### Calculated mean nearest-neighbour distance and band gap of crystals that contain potassium

Here we summarize PBE calculations in GPAW of the mean nearest-neighbour distance and band gap for 9 crystals that contain potassium.

```
crystal,structure,mean nearest-neighbour distance (Å),band gap (eV)
KHf2BiO6,Fm-3m,2.245,0.888
KTiSeO,Pmm2,2.273,0.000
KHfAsCl2,P-6m2,2.683,0.676
K4ZnAs2,R-3m,2.942,0.719
K4AgAuAs2,C2/m,2.980,1.113
K2AlAuI6,P4/mmm,3.048,0.000
KNa2Te3,P-62m,3.205,0.000
RbKCl2,P4/mmm,3.366,4.815
KAg,P4/mmm,3.559,0.000
```

In this table there is no clear relation between the band gap and the mean nearest-neighbour distance.